# Comparison of films that contain selenium by electron affinity and minimum direct gap

The table lists electron affinity and minimum direct gap for 9 films that contain selenium, calculated with LDA in SIESTA 5.4.2. These calculations use structures relaxed earlier with r2SCAN.

```
crystal               crystal structure    film  electron affinity (eV)  minimum direct gap (eV)
Sr2SeS(110)                      P4/mmm  15.5 Å                    1.93                    2.430
GeSnSeS(11-20)                      R3m   4.0 Å                    3.82                    1.530
Pb2TeSe(110)                       P4mm   6.3 Å                    3.76                    1.046
Cd2Pb3Se5(010)                     C2/m  12.0 Å                    3.97                    1.002
Zn2CdHg3Se3S3(10-10)               P31m   6.2 Å                    4.03                    1.954
Ge4SnTe4Se(11-20)                   R3m   4.2 Å                    4.12                    0.903
GaIn3Te2Se2(100)                     C2  12.2 Å                    4.59                    0.681
Sc2GeTe3Se(010)                    Imm2   8.7 Å                    4.44                    0.655
ZnCdSeS(010)                     Pmc2_1   7.0 Å                    4.21                    1.854
```

Of all entries, GaIn3Te2Se2(100) has the largest electron affinity, 4.59 eV, and Sr2SeS(110) the smallest, 1.93 eV. A larger minimum direct gap mostly comes with a smaller electron affinity. Not every pair follows the rule. The minimum direct gap of Zn2CdHg3Se3S3(10-10) is larger than that of Pb2TeSe(110), 1.954 eV against 1.046 eV, yet its electron affinity, 4.03 eV, is larger than that of Pb2TeSe(110), 3.76 eV. Compare also ZnCdSeS(010) with Cd2Pb3Se5(010): the larger minimum direct gap belongs to ZnCdSeS(010) at 1.854 eV, against 1.002 eV for Cd2Pb3Se5(010), yet ZnCdSeS(010) has the larger electron affinity, 4.21 eV against 3.97 eV.